# Computed band gaps for a set of crystals that contain boron

For 13 crystals that contain boron I computed the band gaps with LDA in Quantum ESPRESSO. The table gives the results. The geometries used here had been relaxed with PBE+D3(BJ) in advance. The mean atomic mass requires no calculation beyond the formula itself.

```
crystal	structure	band gap (eV)	mean atomic mass (u)
AlInB2N4	P3m1	0.00	27.43
B2PN	C2/m	0.24	16.65
AlB5N6	P-6m2	2.41	13.76
AlB7N8	Cmm2	3.86	13.42
AlBN2	P-6m2	2.25	16.45
AlB5N6	P-62m	3.69	13.76
CuB2I8	P-3m1	0.00	100.03
B4AsN3	Pmm2	0.00	20.02
ScB7N8	Cm	0.94	14.54
AlB7Sb8	P-6m2	0.00	67.30
B7SbN8	P-6m2	0.00	19.34
InB5N6	P-62m	3.08	21.08
VGeBC	R3m	0.00	36.60
```

B2PN and AlBN2 have nearly the same mean atomic mass (16.65 u and 16.45 u) but clearly different band gaps (0.24 eV and 2.25 eV). The mean atomic mass and the band gap tend to run against each other: a higher mean atomic mass mostly comes with a smaller band gap.

An exception to this tendency: InB5N6 has a mean atomic mass of 21.08 u, above the 16.65 u of B2PN, but its band gap (3.08 eV) is larger than that of B2PN (0.24 eV). Split by whether they contain nitrogen, the crystals give mean band gaps of 1.65 eV (the 10 that do) and 0.00 eV (the rest). The band gaps here come from LDA, which usually gives values smaller than measured ones.